### Films with (11-20) faces: density of states near the Fermi level and work function

The table below lists the density of states near the Fermi level and work function of 17 films with (11-20) faces, as calculated with LDA in GPAW 26.7.0. The crystal structures used here had previously been relaxed with r2SCAN.

| crystal | crystal structure | film | DOS within 0.2 eV of the Fermi level (states/eV per atom) | work function (eV) |
|---|---|---|---|---|
| Ag2O(11-20) | CdI2 type | 7.7 Å | 0.834 | 5.52 |
| PtRu(11-20) | WC type | 4.1 Å | 1.823 | 5.40 |
| TaB2(11-20) | P6/mmm | 9.3 Å | 0.303 | 5.08 |
| MoP(11-20) | WC type | 4.8 Å | 0.419 | 4.99 |
| PdTeSe(11-20) | P3m1 | 9.8 Å | 0.280 | 4.92 |
| Ag2F(11-20) | CdI2 type | 4.4 Å | 0.257 | 4.81 |
| NbP(11-20) | WC type | 4.9 Å | 1.020 | 4.67 |
| HfBe2(11-20) | P6/mmm | 7.5 Å | 1.014 | 4.44 |
| HfSe(11-20) | WC type | 3.5 Å | 1.341 | 4.42 |
| NbGe2(11-20) | P6_222 | 10.7 Å | 0.544 | 4.41 |
| ZrTi2(11-20) | P-6m2 | 9.4 Å | 1.623 | 4.38 |
| AlCu(11-20) | WC type | 5.5 Å | 0.486 | 4.30 |
| ZrBeB(11-20) | P-6m2 | 6.8 Å | 0.611 | 3.86 |
| TaNbC(11-20) | P3m1 | 4.7 Å | 0.877 | 3.79 |
| GePb2C(11-20) | R3m | 6.1 Å | 0.350 | 3.58 |
| BaAlSi(11-20) | P-6m2 | 8.6 Å | 0.611 | 3.38 |
| SrZrPI(11-20) | R3m | 4.0 Å | 1.210 | 3.03 |

Of the crystals in the table, Ag2O(11-20) has the largest work function, at 5.52 eV, and SrZrPI(11-20) the smallest, at 3.03 eV. No clear tendency links the work function with the density of states near the Fermi level in this set of crystals.

The 3 crystals that contain zirconium have a mean work function of 3.76 eV, the others one of 4.55 eV. Although the work function of NbGe2(11-20), 4.41 eV, is close to that of ZrTi2(11-20), 4.38 eV, their densities of states near the Fermi level differ clearly: 0.544 states/eV per atom against 1.623 states/eV per atom.